Here you find 7 crystals of space group C2, each with its mean nearest-neighbour distance, effective electron mass and minimum direct gap. These numbers come from r2SCAN calculations run in VASP.

```
crystal	mean nearest-neighbour distance (Å)	electron mass (mₑ)	minimum direct gap (eV)
Si2GeO6	1.6324	0.52	5.58
LaLuSi2O7	1.7472	0.56	5.28
Ga3AsP2O12	1.6246	0.58	4.62
Ti2SnO6	1.8248	1.87	4.18
Si3Ge2SnN8	1.7680	0.32	3.00
HfWO5	1.8958	2.33	2.87
KInP2S7	2.2022	1.56	2.54
```

Si2GeO6 has the largest minimum direct gap of all entries (5.58 eV), while KInP2S7 has the smallest (2.54 eV). In most cases, the crystal with the larger mean nearest-neighbour distance has the smaller minimum direct gap. Si2GeO6 and Ga3AsP2O12 go against this tendency. With a mean nearest-neighbour distance of 1.6324 Å, Si2GeO6 is above Ga3AsP2O12 (1.6246 Å), while the minimum direct gap of Si2GeO6, 5.58 eV, is larger than that of Ga3AsP2O12, 4.62 eV.